# Crystals with the Heusler structure: elastic constant C44, volume per atom and elastic constant C11

Each row is one of 14 crystals with the Heusler structure. The columns give the elastic constant C44, volume per atom and elastic constant C11. These are calculated values (PET-OMat-S, UPET).

| crystal | C44 (GPa) | volume per atom (Å³) | C11 (GPa) |
|---|---|---|---|
| Cr2CoRh | 123.9 | 12.774 | 296.00 |
| MnGaNi2 | 114.3 | 12.116 | 148.34 |
| Al2FeRh | 108.7 | 12.646 | 314.12 |
| Mn2FeSn | 89.8 | 14.550 | 142.83 |
| GaNi2Ru | 88.1 | 12.467 | 150.14 |
| MnNi2Sn | 84.9 | 13.791 | 145.96 |
| LiNi2Sn | 69.6 | 13.428 | 112.18 |
| TmInFe2 | 57.9 | 17.215 | 65.31 |
| TiAl2Ni | 40.0 | 14.148 | 139.76 |
| MnAg2Sn | 36.0 | 18.701 | 72.26 |
| Li2TlAg | 27.4 | 18.032 | 40.16 |
| Ac2ZnPb | 17.1 | 33.465 | 46.56 |
| CoAg2Pb | 16.8 | 19.088 | 63.78 |
| Ni2AgGe | 1.6 | 13.287 | 142.08 |

Crystals with a larger volume per atom tend to have a lower elastic constant C11. Compare Mn2FeSn (volume per atom 14.550 Å³, elastic constant C11 142.83 GPa) with LiNi2Sn (volume per atom 13.428 Å³, elastic constant C11 112.18 GPa). Mn2FeSn has the larger volume per atom, yet the higher elastic constant C11. Of the crystals listed, 6 contain nickel. Their volume per atom averages 13.206 Å³, against 18.309 Å³ for the others.